### Computed work function and density of states near the Fermi level in films with (110) faces

This table holds 10 films with (110) faces. The work function and density of states near the Fermi level shown for each were calculated with PBE in VASP 6.6.1. I took crystal structures that had already been relaxed with PBEsol.

| crystal | crystal structure | film | work function (eV) | DOS within 0.2 eV of the Fermi level (states/eV per atom) |
|---|---|---|---|---|
| CoPt(110) | P4/mmm | 9.4 Å | 5.1 | 1.37 |
| NiRuSi2(110) | P4/mmm | 4.1 Å | 4.9 | 0.45 |
| Al2CoCu(110) | P4/mmm | 6.1 Å | 4.7 | 0.66 |
| InN(110) | – | 8 Å, In at the surface | 4.5 | 0.23 |
| WGe2(110) | I4/mmm | 7.0 Å | 4.4 | 0.63 |
| WSiGe(110) | I4mm | 13.8 Å | 4.3 | 0.55 |
| HfCo2Si(110) | P4/mmm | 3.9 Å | 4.2 | 1.23 |
| MgSc2Al(110) | Heusler | 7.3 Å | 4.0 | 0.93 |
| LiCdAg2(110) | – | 9 Å, Cd at the surface | 3.7 | 0.39 |
| Li2ScAg2(110) | C2/m | 6.9 Å | 2.9 | 0.71 |

Density of states near the Fermi level does not follow work function here in any way I can make out.